Calculations with PBEsol in the unnamed code provide the maximum zone-centre phonon frequency without LO shift, estimated Vickers hardness and Poisson's ratio of the 7 crystals of two elements gathered in the table below.

| crystal | structure | max. phonon at Γ, no LO shift (cm⁻¹) | estimated Vickers hardness (GPa) | Poisson's ratio |
|---|---|---|---|---|
| Si4Sn | C2/m | 488 | 7 | 0.24 |
| SiSn | wurtzite | 344 | 6 | 0.25 |
| Si5C7 | C2 | 961 | 27 | 0.19 |
| Si9Ge5 | R3m | 488 | 9 | 0.22 |
| Sn3N4 | I-43d | 700 | 6 | 0.28 |
| Si7Sn3 | R3m | 470 | 6 | 0.25 |
| SnC | zinc blende | 554 | 13 | 0.23 |

The highest Poisson's ratio in the table belongs to Sn3N4 and the lowest to Si5C7, the two values being 0.28 and 0.19. Comparing the Poisson's ratio with the estimated Vickers hardness, one finds that a higher Poisson's ratio goes with a lower estimated Vickers hardness in most of the table. The tendency does not hold everywhere. Compared with Si9Ge5, SnC has the higher Poisson's ratio (0.23 against 0.22) but an estimated Vickers hardness that is higher, 13 GPa against 9 GPa.